Computed work function, density of states near the Fermi level and surface energy for films with (110) faces

Using Quantum ESPRESSO 7.5 with PBEsol, the work function, density of states near the Fermi level and surface energy were computed for 10 films with (110) faces. The table below summarises the results.

```
crystal       crystal structure    film  work function (eV)  DOS within 0.2 eV of the Fermi level (states/eV per atom)  surface energy (J/m²)
Nb2WMo2(110)               C2/m  12.7 Å               4.250                                                        0.8                   3.20
PtRu2(110)                 C2/m   7.8 Å               4.738                                                        1.5                   3.18
Nb3Mo4(110)                C2/m  13.1 Å               4.357                                                        0.7                   3.11
MnAlCo2(110)            Heusler   6.0 Å               4.814                                                        1.0                   2.69
TaC(110)            zinc blende   8.5 Å               4.208                                                        0.3                   2.47
Ti(110)                     fcc  22.9 Å               3.392                                                        1.6                   2.08
AlNiCu2(110)              F-43m  10.1 Å               4.910                                                        0.5                   1.83
CoNiSi4(110)           I4_1/amd   7.6 Å               5.050                                                        0.4                   1.79
Ti2NbN3(110)             I4/mmm   8.6 Å               2.999                                                        0.5                   1.43
V5S4(110)                  I4/m  12.5 Å               3.646                                                        0.9                   1.08
```

No crystal in the table exceeded CoNiSi4(110) in work function (5.050 eV), and none fell below Ti2NbN3(110) (2.999 eV). The values did not reveal any clear connection between the work function and the surface energy.